Calculated longitudinal speed of sound, density of states near the Fermi level and elastic constant C44 for 7 crystals of two elements. Method r2SCAN+rVV10, program unnamed.

```
crystal   structure  longitudinal speed of sound (km/s)  DOS within 0.2 eV of the Fermi level (states/eV per atom)  C44 (GPa)
NbIr3    Cu3Au type                               5.878                                                        0.3      273.9
TaIr3    Cu3Au type                               5.614                                                        0.3      284.0
Mg3Al    Cu3Au type                               6.512                                                        0.4       32.2
HfIr3    Cu3Au type                               5.125                                                        0.6      232.3
AlRh      CsCl type                               6.657                                                        0.2      125.5
LaPd5        P6/mmm                               4.562                                                        0.8       50.5
CaPd5        P6/mmm                               4.868                                                        0.8       56.3
```

Crystals with a higher density of states near the Fermi level mostly have a lower longitudinal speed of sound. Counterexample: density of states near the Fermi level of Mg3Al is higher than that of TaIr3 (0.4 states/eV per atom, 0.3 states/eV per atom), yet the longitudinal speed of sound of Mg3Al is higher (6.512 km/s, 5.614 km/s). Of all entries, AlRh has the highest longitudinal speed of sound and LaPd5 the lowest (6.657 km/s and 4.562 km/s).